Calculated values of lattice parameter a and band gap are reported here for 7 crystals with the Heusler structure that contain arsenic. All calculations used PBEsol as implemented in GPAW 26.7.0.

```
crystal	a (Å)	band gap (eV)
Ca2AuAs	7.1574	0.2
ZnCo2As	5.7155	0.0
LiRh2As	5.8793	0.0
LiAg2As	6.3875	0.0
CsNa2As	7.6701	0.6
NaLi2As	6.4024	1.0
KNa2As	7.3284	0.5
```

The mean band gap is 0.7 eV among the 3 crystals that contain sodium and 0.1 eV among the rest. The data show a tendency for lattice parameter a to increase with band gap: entries with a larger band gap mostly have a larger lattice parameter a. NaLi2As and KNa2As do not follow this tendency. NaLi2As has the larger band gap (1.0 eV against 0.5 eV), but its lattice parameter a is smaller (6.4024 Å against 7.3284 Å).